Below you find the longitudinal speed of sound, shear modulus, band gap and transverse speed of sound for 11 crystals of space group C2/m. The numbers are calculated values. We used HSE06 in the unnamed plane-wave code. Keep in mind that these calculations do not show whether every crystal here can be made. Some of them exist only on paper.

| crystal | longitudinal speed of sound (km/s) | shear modulus (GPa) | band gap (eV) | transverse speed of sound (km/s) |
|---|---|---|---|---|
| Ti2Co3PtIr2 | 6.0 | 168.6 | 0.0 | 3.51 |
| NbMoSi4 | 8.4 | 163.2 | 0.0 | 5.21 |
| NbW4Mo | 5.5 | 139.2 | 0.0 | 2.95 |
| MoP2 | 7.9 | 137.1 | 0.0 | 4.73 |
| HfZn3Al2Ga | 4.9 | 54.5 | 0.0 | 2.90 |
| MgNb2O6 | 6.2 | 46.7 | 5.6 | 3.20 |
| ScIn2Cu3O6 | 5.8 | 42.1 | 2.4 | 2.70 |
| Cd5PbS6 | 4.3 | 33.0 | 1.2 | 2.30 |
| CaMg2Hg3O6 | 4.1 | 27.4 | 3.5 | 1.92 |
| CdPb5S6 | 3.5 | 27.1 | 1.3 | 1.94 |
| Ba2SrCaLi4Bi4 | 3.3 | 23.5 | 0.8 | 2.01 |

In most cases a larger band gap goes with a lower shear modulus. Compare MgNb2O6 with Ba2SrCaLi4Bi4. The band gap is 5.6 eV for MgNb2O6 and 0.8 eV for Ba2SrCaLi4Bi4. By the tendency, you would expect the opposite of what we find: the shear modulus of MgNb2O6 is higher, 46.7 GPa against 23.5 GPa. The 3 crystals that contain oxygen have a mean band gap of 3.8 eV. For the others the mean is 0.4 eV.